**Crystals of space group Imm2: formation energy, lattice parameter a and band gap**

This section reports formation energy, lattice parameter a and band gap of 8 crystals of space group Imm2, computed with rVV10 in VASP 6.6.1. The mean atomic mass requires no calculation beyond the formula of each crystal.

| crystal | mean atomic mass (u) | formation energy (eV/atom) | a (Å) | band gap (eV) |
|---|---|---|---|---|
| AlGa2B2N5 | 25.8 | −0.7433 | 2.9305 | 3.0 |
| NbMo3S8 | 53.1 | −1.0064 | 3.2596 | 0.0 |
| GaB2As3 | 52.7 | 0.0386 | 3.6149 | 0.5 |
| TaNbN2 | 75.5 | −1.1647 | 2.9392 | 0.4 |
| TaNbBi2 | 173.0 | 0.5238 | 3.8551 | 0.0 |
| TaNbP2 | 84.0 | −0.8796 | 3.3573 | 0.0 |
| Nb3MoS8 | 52.6 | −1.1033 | 3.3358 | 0.0 |
| GaB2P3 | 30.7 | −0.2658 | 3.4144 | 0.6 |

There is a tendency for the mean atomic mass to be lower in crystals whose band gap is larger, with some exceptions. TaNbN2 and Nb3MoS8 do not follow this tendency. TaNbN2 has the larger band gap (0.4 eV against 0.0 eV), but its mean atomic mass (75.5 u) is higher than that of Nb3MoS8 (52.6 u). Splitting the table by whether the crystals contain niobium gives mean band gaps of 0.1 eV for those 5 crystals and 1.4 eV for the others.